**Computed minimum direct gap and mean nearest-neighbour distance for crystals that contain thorium**

Using r2SCAN as implemented in the unnamed code, we computed the minimum direct gap and mean nearest-neighbour distance of 6 crystals that contain thorium. The table below summarizes these values.

| crystal | structure | minimum direct gap (eV) | mean nearest-neighbour distance (Å) |
|---|---|---|---|
| ThSeO | P4/nmm | 1.231 | 2.65 |
| ThSO | P4/nmm | 1.526 | 2.60 |
| Th2CeO6 | Immm | 2.168 | 2.39 |
| ThO2 | I4_1/amd | 3.492 | 2.30 |
| ThTi2O6 | C2/c | 3.795 | 1.96 |
| ThHfSi2O8 | I-4m2 | 5.536 | 1.74 |

The mean nearest-neighbour distance ranges from 1.74 Å for ThHfSi2O8 up to 2.65 Å for ThSeO. The ranking by minimum direct gap is the exact reverse of the ranking by mean nearest-neighbour distance for every crystal in the table.